## Computed defect formation energy, density of states near the Fermi level, maximum shift of a host atom and outward shift of the neighbours in palladium vacancies

This table holds the defect formation energy, density of states near the Fermi level, maximum shift of a host atom and outward shift of the neighbours of 9 palladium vacancies. All values were computed in the unnamed code at the PBE level.

\begin{tabular}{lrrrrrr}
\hline
crystal & crystal structure & defect & defect formation energy (eV) & DOS within 0.4 eV of the Fermi level (states/eV per atom) & max. shift of a host atom (Å) & mean outward shift of neighbours (Å) \\
\hline
Pd2Rh & CdI2 type & Pd vacancy, cell of 26 atoms & 1.25 & 1.7 & 0.068 & -0.05 \\
MnFePd6 & Fm-3m & Pd vacancy, cell of 31 atoms & 1.52 & 0.8 & 0.063 & -0.05 \\
LaPd2Ge2 & I4/mmm & Pd vacancy, cell of 24 atoms & 1.42 & 0.6 & 0.103 & -0.10 \\
BaPd2As2 & I4/mmm & Pd vacancy, cell of 24 atoms & 0.83 & 0.5 & 0.100 & 0.06 \\
NiPdSi2 & P2\_1/m & Pd vacancy, cell of 31 atoms & 2.18 & 0.3 & 0.231 & -0.09 \\
NiPd2PtSi4 & Pm & Pd vacancy (next to 2 Pd, 2 Pt and 6 Si), cell of 31 atoms & 2.04 & 0.3 & 0.255 & -0.08 \\
PdPtSiGe & Pmc2\_1 & Pd vacancy, cell of 31 atoms & 1.83 & 0.3 & 0.283 & -0.08 \\
Pd2Pt2Si3Ge & Pm & Pd vacancy (next to 2 Ge, 4 Pt and 4 Si), cell of 31 atoms & 1.40 & 0.3 & 0.267 & -0.10 \\
PdPtSi & P-62m & Pd vacancy, cell of 26 atoms & 1.17 & 0.2 & 0.122 & -0.02 \\
\hline
\end{tabular}

In most cases a crystal whose maximum shift of a host atom is larger than another's has a density of states near the Fermi level that is lower. Compare the Pd vacancy in PdPtSiGe and the Pd vacancy in PdPtSi: the maximum shift of a host atom is 0.283 Å for the Pd vacancy in PdPtSiGe and 0.122 Å for the Pd vacancy in PdPtSi, while the density of states near the Fermi level is 0.3 states/eV per atom and 0.2 states/eV per atom. So here the larger maximum shift of a host atom goes with the higher density of states near the Fermi level. The highest density of states near the Fermi level in the set belongs to the Pd vacancy in Pd2Rh at 1.7 states/eV per atom, the lowest to the Pd vacancy in PdPtSi at 0.2 states/eV per atom.

Each defect is neutral, and its energy assumes that atoms are exchanged with the pure elements.